**Density and volume per atom of crystals that contain cadmium**

Below are PET-OMAD-S+D3(BJ) values of density and volume per atom for 15 crystals that contain cadmium, obtained with UPET 0.3.1. Unlike the other columns, the mean atomic mass is fixed by the formula alone.

```
crystal,structure,density (g/cm³),mean atomic mass (u),volume per atom (Å³)
CdPbTe2,P3m1,6.2,144,38.206
CdTe,zinc blende,6.0,120,32.964
MgCd5Te6,P3m1,5.7,113,32.816
Cd2TeSe,P3m1,6.0,108,30.035
Cd2TeSe,R3m,6.0,108,30.030
Cd2TeS,P3m1,5.7,96,28.221
Cd3Br2Cl2F2,Fmmm,4.1,67,27.401
CdSe,wurtzite,5.8,96,27.264
Mg2Cd3Hg3Se8,P222,6.2,101,26.951
Mg3CdSe4,Amm2,3.9,63,26.814
ZnCd2Se3,I-4m2,5.8,88,25.279
NaCdP,P6_3mc,3.9,55,23.595
Mg3ZnCd4S8,Pm,3.9,53,22.513
CdCl2,fluorite,4.6,61,21.831
Zn3CdO4,P3m1,6.2,47,12.539
```

- Crystals with a higher mean atomic mass mostly have a larger volume per atom as well.
- One departure: Mg2Cd3Hg3Se8 exceeds Cd3Br2Cl2F2 in mean atomic mass (101 u against 67 u), while its volume per atom of 26.951 Å³ is smaller than the 27.401 Å³ of Cd3Br2Cl2F2.
- Extremes of volume per atom: CdPbTe2 at 38.206 Å³ and Zn3CdO4 at 12.539 Å³.
- The mean volume per atom is 20.110 Å³ for the 3 crystals that contain zinc and 28.844 Å³ for all others.